Crystals of space group R-3m that contain chlorine and their band gap, formation energy and mean nearest-neighbour distance

We calculated the band gap, formation energy and mean nearest-neighbour distance of 16 crystals of space group R-3m that contain chlorine. The method was rev-vdW-DF2. The calculations ran in VASP 6.6.1.

```
crystal,band gap (eV),formation energy (eV/atom),mean nearest-neighbour distance (Å)
CdPtCl6,1.61,-0.7788,2.3830
CdCl2,3.27,-1.2266,2.6571
MgCl2,5.41,-2.0668,2.5064
La2GeCl2,0.36,-1.8136,2.9678
YCl,0.00,-1.6037,2.7625
CdMoCl6,0.00,-0.9745,2.4242
PdBrCl,0.00,-0.3788,2.5809
TiCdCl6,1.84,-1.4276,2.3957
N2ClO,0.00,1.6319,1.9476
Zn3CdCl8,3.75,-1.2241,2.4960
SnPbCl4,2.26,-1.1948,2.9004
FeCl2,0.00,-0.8427,2.4498
Hf2CdGeCl12,3.45,-1.5703,2.4861
HfCdCl6,3.71,-1.6157,2.4870
PdCl2,0.00,-0.3739,2.5145
CaCl2,5.10,-2.5881,2.7466
```

Compare the band gap with the formation energy. Where the band gap is larger, the formation energy tends to be lower. An exception is Zn3CdCl8. Its band gap of 3.75 eV is larger than the 0.36 eV of La2GeCl2. Its formation energy of −1.2241 eV/atom is higher than the −1.8136 eV/atom of La2GeCl2.